**A table of density and transverse speed of sound for crystals that contain zinc**

I calculated the density and transverse speed of sound of 12 crystals that contain zinc with PET-MAD-S 1.6. The program used was UPET. The results are collected in the table. Unlike the other values, the mean atomic mass is not a result of the calculations. It is taken from the formula.

```
crystal               density (g/cm³)  mean atomic mass (u)  transverse speed of sound (km/s)
Zn4HgS5 (R3m)                     5.0                 62.24                             2.367
HfZn3AlGa2 (P1)                   7.2                 77.29                             2.579
MgZn3Se4 (P-43m)                  4.7                 67.04                             2.345
MgZn3Sb2S (P4/mmm)                4.9                 70.86                             2.049
Zn3CdSeS3 (Pm)                    4.6                 60.46                             2.387
Zn4In2CuAgSe8 (Amm2)              5.5                 80.90                             2.009
ZnCd3Te2Se2 (Cmm2)                5.6                101.97                             1.740
ZnAl2P2I2 (P1)                    3.7                 62.16                             2.136
ScZnAu (P6_3/mmc)                 9.6                102.44                             1.951
Zn3HgTe2Se2 (Cm)                  6.2                101.23                             1.842
Zn2GeSnN4 (Pc)                    6.3                 47.27                             3.638
MgZn3HgSe5 (R3m)                  5.5                 81.59                             2.027
```

Most crystals with a higher mean atomic mass show a lower transverse speed of sound. This does not have to hold for every pair. One exception can be seen when HfZn3AlGa2 is compared with ZnAl2P2I2. HfZn3AlGa2 has the higher mean atomic mass, 77.29 u against 62.16 u. But its transverse speed of sound is higher, 2.579 km/s against 2.136 km/s. Zn2GeSnN4 has a transverse speed of sound of 3.638 km/s. This is the highest transverse speed of sound in the table. ZnCd3Te2Se2 has the lowest transverse speed of sound, at 1.740 km/s.